## Calculated shear modulus and lattice parameter a for crystals of space group P4mm that contain germanium

The table below lists the shear modulus and lattice parameter a of 6 crystals of space group P4mm that contain germanium, which I calculated with r2SCAN in the unnamed plane-wave code.

| crystal | shear modulus (GPa) | a (Å) |
|---|---|---|
| GeSnO2 | 23.27 | 3.69 |
| TiWGe2 | 91.07 | 3.39 |
| TiMoGe2 | 88.41 | 3.39 |
| TaWSi2Ge2 | 163.03 | 3.29 |
| WMoSi2Ge2 | 177.42 | 3.26 |
| NbWSi3Ge | 164.65 | 3.26 |

The lattice parameter a and the shear modulus tended to move in opposite directions: where the lattice parameter a was larger, the shear modulus was mostly lower. Taking only the 3 crystals that contain silicon, I got a mean lattice parameter a of 3.27 Å. The others gave a mean of 3.49 Å.

The calculations did not establish that every crystal here can be made. Several are known only on paper.